The table below lists the density, formation energy and mean nearest-neighbour distance of 6 crystals of space group Cm that contain sulfur, all of which I calculated with r2SCAN+D3(BJ)-ATM in the unnamed plane-wave code.

```
crystal        density (g/cm³)  formation energy (eV/atom)  mean nearest-neighbour distance (Å)
Hg3SeS2                  7.680                      -0.254                                2.571
Ga4Te3S                  5.059                      -0.485                                2.492
Ga4Te2SeS                4.958                      -0.560                                2.458
Ga4Se3S                  4.743                      -0.714                                2.407
Zn3Ga3Sb2AsS3            4.923                      -0.562                                2.404
NbReMoS6                 5.698                      -1.070                                2.399
```

Of all the crystals in the table, Hg3SeS2 has the highest formation energy (-0.254 eV/atom) and NbReMoS6 the lowest (-1.070 eV/atom). In general I found that a larger mean nearest-neighbour distance goes together with a higher formation energy, but not in every case. An example that breaks the pattern is Ga4Se3S compared with Zn3Ga3Sb2AsS3. Its mean nearest-neighbour distance (2.407 Å) is larger than that of Zn3Ga3Sb2AsS3 (2.404 Å), and still its formation energy (-0.714 eV/atom) is lower than the -0.562 eV/atom of Zn3Ga3Sb2AsS3. Whether all of these crystals can be made is not something calculations of this kind can show, and some are known only on paper.